Distance to the site's neighbours and change in volume per atom for a set of point defects in crystals that contain iron

This table lists the distance to the site's neighbours and change in volume per atom of 18 point defects in crystals that contain iron, which I calculated with r2SCAN in the unnamed code.

```
crystal   crystal structure                      defect  mean distance to neighbours (Å)  change in volume (%)
Fe2O3                  R-3c                     16.7% F                             2.20                  22.2
FeSbO4                 Cmmm  Cl-doped, cell of 24 atoms                             2.39                   6.9
FeCo6Pt7             P4/mmm                    14.3% Pb                             2.89                   5.4
FeNiSb                  R3m  Au-doped, cell of 24 atoms                             2.69                   3.2
AlFe3                 Fm-3m  Hg-doped, cell of 32 atoms                             2.59                   2.1
BaFeO3             P6_3/mmc  Ru-doped, cell of 30 atoms                             1.96                   2.0
GaFeCo2             Heusler  Sn-doped, cell of 32 atoms                             2.53                   1.9
FePS                 P2_1/c  Os-doped, cell of 36 atoms                             2.32                   1.5
MnFe2O4              spinel  Pt-doped, cell of 28 atoms                             2.03                   1.0
BiFeO3                  R3c  Re-doped, cell of 40 atoms                             2.01                   0.9
Al5FeCu4             P4/mmm  Ru-doped, cell of 40 atoms                             2.51                   0.9
LiFeP                P4/nmm  Cu-doped, cell of 24 atoms                             2.30                   0.2
FeCoNi                 P3m1  Zn-doped, cell of 27 atoms                             2.52                   0.2
FeSi              CsCl type  Mn-doped, cell of 32 atoms                             2.35                  −0.1
GaFe3                 Fm-3m  Ge-doped, cell of 32 atoms                             2.50                  −0.3
FeCo2Ge             Heusler  Al-doped, cell of 32 atoms                             2.48                  −0.4
FeNi                     C2                    8.33% Co                             2.50                  −0.4
Fe                      fcc                    6.25% Co                             2.57                  −0.6
```

The change in volume per atom ranges from −0.6 % for Fe with 6.25% Co up to 22.2 % for Fe2O3 with 16.7% F. Across this table, the change in volume per atom shows no clear dependence on the distance to the site's neighbours. For the 5 crystals that contain oxygen, the change in volume per atom averages 6.6 %, against 1.0 % for the remaining ones.